### Mean nearest-neighbour distance and lattice parameter c of crystals of space group P6_222

The values in the table are computed ones: the mean nearest-neighbour distance and lattice parameter c of 10 crystals of space group P6_222, from revTPSS runs in VASP 6.6.1. We list the mean atomic mass as well, but it is fixed by the formula and not computed in these runs.

| crystal | mean atomic mass (u) | mean nearest-neighbour distance (Å) | c (Å) |
|---|---|---|---|
| VPb2 | 155.1 | 2.97 | 7.56 |
| WAs2 | 111.2 | 2.70 | 7.46 |
| WGe2 | 109.7 | 2.64 | 6.77 |
| WSi2 | 80.0 | 2.56 | 6.59 |
| Al2W | 79.3 | 2.64 | 6.75 |
| VAs2 | 66.9 | 2.71 | 7.03 |
| VGa2 | 63.5 | 2.56 | 6.54 |
| VSi2 | 35.7 | 2.47 | 6.32 |
| GeO2 | 34.9 | 1.74 | 5.92 |
| TiO2 | 26.6 | 1.82 | 6.32 |

The largest mean nearest-neighbour distance belongs to VPb2 (2.97 Å), the smallest mean nearest-neighbour distance to GeO2 (1.74 Å). A larger mean nearest-neighbour distance is usually found in the crystals with a larger lattice parameter c, although not in every case. An example that breaks the trend is WAs2, which has a larger lattice parameter c than VAs2 (7.46 Å and 7.03 Å) but a mean nearest-neighbour distance that is smaller (2.70 Å and 2.71 Å).